### Computed change in volume per atom, distance to the site's neighbours and density of states near the Fermi level for tin-doped crystals that contain antimony

Below are 17 tin-doped crystals that contain antimony. The columns give their change in volume per atom, distance to the site's neighbours and density of states near the Fermi level. These values come from PBEsol calculations in VASP.

| crystal | crystal structure | defect | change in volume (%) | mean distance to neighbours (Å) | DOS within 0.4 eV of the Fermi level (states/eV per atom) |
|---|---|---|---|---|---|
| Nb6BiSb | Pm-3 | Sn-doped, cell of 32 atoms | 0.169 | 2.9461 | 0.806 |
| MnCuSb | I-4m2 | Sn-doped, cell of 24 atoms | -0.381 | 2.5922 | 0.394 |
| Na6HgSb | P-6m2 | Sn-doped, cell of 48 atoms | 0.112 | 3.3699 | 0.362 |
| AlBSb2 | P3m1 | Sn-doped, cell of 36 atoms | -0.662 | 2.4438 | 0.118 |
| Ba2Cu2SbP | P-6m2 | Sn-doped, cell of 24 atoms | 0.477 | 2.5161 | 0.273 |
| InBSb2 | P-4m2 | Sn-doped, cell of 32 atoms | 0.487 | 2.8021 | 0.213 |
| CaCuSb | P6_3/mmc | Sn-doped, cell of 24 atoms | -0.693 | 2.5523 | 0.175 |
| In2SbP | R3m | Sn-doped, cell of 28 atoms | -0.211 | 2.7389 | 0.137 |
| Ga2SbP | P3m1 | Sn-doped, cell of 36 atoms | -0.318 | 2.5572 | 0.104 |
| SrCuSb | P6_3/mmc | Sn-doped, cell of 24 atoms | 0.549 | 2.5634 | 0.184 |
| Cu2Sb | P4/nmm | Sn-doped, cell of 24 atoms | -0.191 | 2.7420 | 0.289 |
| Sb2Te3 | C2/m | Sn-doped, cell of 30 atoms | 0.023 | 3.1125 | 0.578 |
| MgZrSb2 | R-3m | Sn-doped, cell of 28 atoms | -0.279 | 2.9472 | 0.489 |
| Ti2SbP | P6_3/mmc | Sn-doped, cell of 32 atoms | 0.068 | 2.8242 | 0.538 |
| ZnSiSb2 | R3m | Sn-doped, cell of 52 atoms | 0.911 | 2.8638 | 0.223 |
| Ga3SbS4 | I4/mmm | Sn-doped, cell of 32 atoms | -0.119 | 2.7196 | 0.397 |
| AlGaSbP | R3m | Sn-doped, cell of 32 atoms | -0.246 | 2.5749 | 0.088 |

Sn-doped Nb6BiSb has the highest density of states near the Fermi level in the table, at 0.806 states/eV per atom. Sn-doped AlGaSbP has the lowest, at 0.088 states/eV per atom. The distance to the site's neighbours mostly grows with the density of states near the Fermi level. A few crystals may break this pattern. An exception: Sn-doped Ba2Cu2SbP has a density of states near the Fermi level of 0.273 states/eV per atom, above the 0.137 states/eV per atom of Sn-doped In2SbP. Its distance to the site's neighbours, 2.5161 Å, is smaller than the 2.7389 Å of Sn-doped In2SbP.